Using CP2K 2026.2 with LDA, maximum zone-centre phonon frequency without LO shift, shear modulus, Poisson's ratio and volume per atom were computed for 11 crystals of three elements, and these values make up the table below.

| crystal | structure | max. phonon at Γ, no LO shift (cm⁻¹) | shear modulus (GPa) | Poisson's ratio | volume per atom (Å³) |
|---|---|---|---|---|---|
| ScNO4 | I4_1/amd | 940.1 | 74.2 | 0.30 | 9.098 |
| Sc2AlN3 | P-3m1 | 715.6 | 164.3 | 0.22 | 9.949 |
| ScInO3 | R3c | 645.3 | 74.0 | 0.33 | 11.887 |
| Al2SeS | P-6m2 | 486.4 | 19.7 | 0.26 | 22.393 |
| InCuSe2 | I-42d | 220.4 | 24.4 | 0.34 | 23.637 |
| InCuBr4 | P2/m | 205.9 | 10.7 | 0.31 | 25.150 |
| Pb3SeS2 | I4/mmm | 189.9 | 35.7 | 0.26 | 25.341 |
| Hg5Se2S3 | I-4m2 | 268.0 | 15.3 | 0.39 | 26.092 |
| In2AsP | P-4m2 | 305.5 | 30.4 | 0.30 | 26.237 |
| Ge3SnTe4 | C2/m | 156.9 | 40.0 | 0.20 | 26.737 |
| Al4Sb3As | P3m1 | 360.2 | 33.0 | 0.27 | 26.821 |

If the rows are compared pairwise, the one with the higher maximum zone-centre phonon frequency without LO shift usually has the smaller volume per atom. Compare Al4Sb3As with InCuBr4. With 360.2 cm⁻¹ against 205.9 cm⁻¹, Al4Sb3As has the higher maximum zone-centre phonon frequency without LO shift, and still its volume per atom is larger: 26.821 Å³ against 25.150 Å³. Among the crystals, 3 contain scandium. Their mean maximum zone-centre phonon frequency without LO shift is 767.0 cm⁻¹, while that of the others is 274.1 cm⁻¹. The maximum zone-centre phonon frequency without LO shift ranges from 156.9 cm⁻¹ for Ge3SnTe4 up to 940.1 cm⁻¹ for ScNO4.